For 12 crystals of space group Cm the mean nearest-neighbour distance, formation energy and density were computed with SevenNet-l3i5+D3(BJ), using SevenNet, and the results are listed below.

| crystal | mean nearest-neighbour distance (Å) | formation energy (eV/atom) | density (g/cm³) |
|---|---|---|---|
| HfZn2SnO6 | 1.97 | -2.134 | 6.99 |
| In2Cd3SnO8 | 2.12 | -1.346 | 6.63 |
| ZnCd2Sn3O6 | 2.13 | -1.182 | 5.68 |
| In4Te5S | 2.69 | -0.315 | 5.51 |
| Ga4SbAs4P | 2.45 | -0.174 | 5.13 |
| Ga6TeSe5 | 2.48 | -0.514 | 5.08 |
| Al4Ga3InN8 | 1.92 | -0.961 | 4.95 |
| MgZn3O4 | 1.98 | -1.767 | 4.88 |
| Al5Ga3Sb4As4 | 2.52 | -0.065 | 4.47 |
| Al3In3Se4S2 | 2.48 | -0.599 | 4.28 |
| Mg7ZnTeSeS6 | 2.44 | -1.275 | 2.81 |
| KPH2SO3 | 1.50 | -1.584 | 2.23 |

Looking at the density, the range runs from 2.23 g/cm³ for KPH2SO3 up to 6.99 g/cm³ for HfZn2SnO6. I could not see any consistent connection between the formation energies and the densities in this set. The 3 crystals that contain tin have a mean density of 6.43 g/cm³, while the rest average 4.37 g/cm³.